Listed are 10 crystals that contain lead and their minimum optical phonon frequency, density and maximum zone-centre phonon frequency without LO shift. The calculations used MACE-MPA-0 and were carried out in MACE. No calculation lies behind the mean atomic mass. It follows directly from the formula.

| crystal | mean atomic mass (u) | min. optical phonon at Γ (cm⁻¹) | density (g/cm³) | max. phonon at Γ, no LO shift (cm⁻¹) |
|---|---|---|---|---|
| Ru2SiPb (P2_1) | 109 | 79 | 10.92 | 375.45 |
| CdSi2PbO7 (C2) | 44 | 60 | 5.62 | 1037.50 |
| Be3PbO4 (P-62c) | 37 | 33 | 5.77 | 880.13 |
| Cd2Pb3Te4Se (R-3m) | 144 | 23 | 7.55 | 129.68 |
| Co2Pt2GePb (P-6m2) | 131 | −41 | 13.55 | 187.45 |
| MgPb2SeS2 (Imm2) | 97 | −132 | 6.38 | 230.58 |
| BaCu2PbO4 (Amm2) | 67 | −145 | 6.87 | 547.10 |
| BaFePbBiO6 (F-43m) | 71 | −153 | 8.13 | 617.75 |
| Ti2SnPb3O9 (P4/mmm) | 65 | −180 | 8.32 | 742.74 |
| Sr2ZrPbO6 (Fm-3m) | 57 | −190 | 6.22 | 764.01 |

The maximum zone-centre phonon frequency without LO shift is highest for CdSi2PbO7, at 1037.50 cm⁻¹, and lowest for Cd2Pb3Te4Se, at 129.68 cm⁻¹. Where the mean atomic mass is higher, the maximum zone-centre phonon frequency without LO shift is mostly lower. Not every crystal fits. Ru2SiPb has the higher mean atomic mass (109 u, against 97 u for MgPb2SeS2) but the higher maximum zone-centre phonon frequency without LO shift (375.45 cm⁻¹, against 230.58 cm⁻¹). The 6 crystals that contain oxygen have a mean maximum zone-centre phonon frequency without LO shift of 764.87 cm⁻¹. For the others, the mean is 230.79 cm⁻¹.

Some frequencies in the table may be negative. These are imaginary frequencies, and they show that the structure would not stay in this form. Whether all of these crystals can be made is not answered by such calculations. Some exist only on paper.